**Maximum gap near the Fermi level and change in volume per atom in point defects in crystals that contain hafnium**

The maximum gap near the Fermi level and change in volume per atom of 11 point defects in crystals that contain hafnium follow. They were calculated with the unnamed code, using PBE+D3(BJ).

| crystal | crystal structure | defect | max. gap near the Fermi level (eV) | change in volume (%) |
|---|---|---|---|---|
| HfTiCl8 | P2 | Se-doped, cell of 30 atoms | 0.9 | 0.14 |
| ZrHfSe2S2 | P3m1 | 11.1% In, +2.4% biaxial strain in the (0001) plane | 0.5 | -0.31 |
| Hf2SeS3 | P3m1 | In-doped, cell of 24 atoms | 0.5 | -0.46 |
| HfSe2 | CdI2 type | 5.56% P | 0.3 | -0.93 |
| HfS2 | CdI2 type | 12.5% Cl | 1.0 | -0.31 |
| HfSnS4 | P-3m1 | 11.1% Sb | 0.6 | 0.42 |
| ZrHf3Se3S5 | Cm | Sc-doped, cell of 24 atoms | 0.2 | -1.15 |
| ZrHfBr8 | P2 | Se-doped, cell of 40 atoms | 1.7 | -0.11 |
| Hf2Sn2Se3S5 | Cm | N-doped, cell of 24 atoms | 0.5 | -3.13 |
| ZrHfS4 | P2/m | Cl-doped, +2% biaxial strain in the (100) plane, cell of 24 atoms | 1.0 | 0.52 |
| HfNCl | R-3m | O-doped, +1.6% biaxial strain in the (0001) plane, cell of 24 atoms | 2.3 | -0.21 |

The change in volume per atom and the maximum gap near the Fermi level tend to rise together. A larger change in volume per atom usually comes with a larger maximum gap near the Fermi level. An exception: HfSnS4 with 11.1% Sb has a larger change in volume per atom than O-doped HfNCl (0.42 % against -0.21 %). Its maximum gap near the Fermi level is smaller all the same (0.6 eV against 2.3 eV).

The largest change in volume per atom belongs to Cl-doped ZrHfS4, at 0.52 %. The smallest change in volume per atom belongs to N-doped Hf2Sn2Se3S5, at -3.13 %. For the 5 crystals that contain selenium, the change in volume per atom averages -1.20 %. The remaining crystals average 0.08 %.